**Computed outward shift of the neighbours, defect formation energy and maximum shift of a host atom of point defects in crystals that contain oxygen**

This table holds calculated values, not measured ones: the outward shift of the neighbours, defect formation energy and maximum shift of a host atom of 14 point defects in crystals that contain oxygen, obtained with PET-OMat-S in UPET 0.3.1.

\begin{tabular}{lrrrrr}
\hline
crystal & crystal structure & defect & mean outward shift of neighbours (Å) & defect formation energy (eV) & max. shift of a host atom (Å) \\
\hline
AlGa2InO6 & R3 & Al-on-Ga antisite (site 1 of 2), cell of 40 atoms & -0.06 & -2.79 & 0.07 \\
HfTiCO & R3m & Hf vacancy, cell of 27 atoms & 0.10 & 2.71 & 0.16 \\
Na2TaNbO6 & R-3 & Na-on-Nb antisite, cell of 40 atoms & 0.15 & 12.43 & 0.36 \\
LuAsO4 & I4\_1/amd & Lu vacancy, cell of 47 atoms & 0.11 & 15.86 & 0.18 \\
Y3Sc2Al3O12 & Ia-3d & Sc-on-Y antisite, cell of 80 atoms & -0.06 & 1.05 & 0.10 \\
ZrHfGe2O8 & I-4 & Hf-on-Ge antisite (site 2 of 2), cell of 24 atoms & 0.17 & -5.11 & 0.18 \\
AlGaO3 & R3c & Al-on-Ga antisite, cell of 40 atoms & -0.06 & -2.95 & 0.08 \\
ScIn2Cu3O6 & C2/m & Sc-on-In antisite, cell of 36 atoms & -0.06 & -4.91 & 0.06 \\
SrPd3O4 & Pm-3n & Sr vacancy, cell of 31 atoms & 0.03 & 6.38 & 0.06 \\
GaInCu2O4 & P-3m1 & In vacancy, cell of 31 atoms & 0.12 & 5.46 & 0.12 \\
MgZnO2 & Pmc2\_1 & Mg vacancy, cell of 31 atoms & 0.22 & 8.03 & 0.34 \\
Ba3CaRu2O9 & P6\_3/mmc & Ba vacancy (site 1 of 2), cell of 29 atoms & 0.04 & 6.24 & 0.27 \\
Ba2ZrTiO6 & Fm-3m & Zr vacancy, cell of 39 atoms & 0.12 & 14.65 & 0.14 \\
Ba3Hf2SnO9 & P-3m1 & Sn-on-Hf antisite, cell of 30 atoms & 0.01 & 6.00 & 0.02 \\
\hline
\end{tabular}

A larger maximum shift of a host atom usually goes with a larger outward shift of the neighbours here. The tendency does not hold for the Sc-on-Y antisite in Y3Sc2Al3O12 and the Sr vacancy in SrPd3O4. The maximum shift of a host atom of the Sc-on-Y antisite in Y3Sc2Al3O12 is 0.10 Å and that of the Sr vacancy in SrPd3O4 is 0.06 Å, but the outward shift of the neighbours of the Sc-on-Y antisite in Y3Sc2Al3O12, −0.06 Å, is smaller than the 0.03 Å of the Sr vacancy in SrPd3O4. Averaged over the 3 crystals that contain aluminium, the outward shift of the neighbours is −0.06 Å, compared with 0.09 Å for the remaining crystals.

I treat the defects as neutral and give their energies for exchange of atoms with the pure elements.